# Results for films that contain oxygen: ionisation energy, minimum direct gap and electron affinity

In the unnamed code, we ran PBE calculations on 9 films that contain oxygen. The table holds the resulting ionisation energy, minimum direct gap and electron affinity.

```
crystal,crystal structure,film,ionisation energy (eV),minimum direct gap (eV),electron affinity (eV)
Rh2O3(0001),R-3c,9.3 Å,5.0,0.45,4.52
ZnO(10-10),wurtzite,11.4 Å,5.8,0.92,4.87
SnO2(0001),P3_121,12.8 Å,7.4,1.48,5.90
NaLaSeO(11-20),R3m,12.0 Å,4.1,1.78,2.34
SrCaTi2O6(100),–,"8 Å, O at the surface",6.1,2.43,3.64
HfTiO4(100),C2/m,15.4 Å,6.0,2.52,3.77
BaSr2PbO4(11-20),–,"8 Å, Pb at the surface",4.0,2.87,1.35
SnSiO4(100),I-4,7.9 Å,8.3,3.05,5.36
CO2(101),P4_12_12,9.9 Å,9.4,4.73,4.71
```

In most cases, the crystals whose electron affinity is larger are also those whose ionisation energy is higher. One exception is Rh2O3(0001), whose electron affinity of 4.52 eV is larger than the 3.64 eV of SrCaTi2O6(100), whilst its ionisation energy, 5.0 eV, is lower than 6.1 eV. With 5.90 eV, the electron affinity of SnO2(0001) is the largest in this table. The electron affinity of BaSr2PbO4(11-20), 1.35 eV, is the smallest.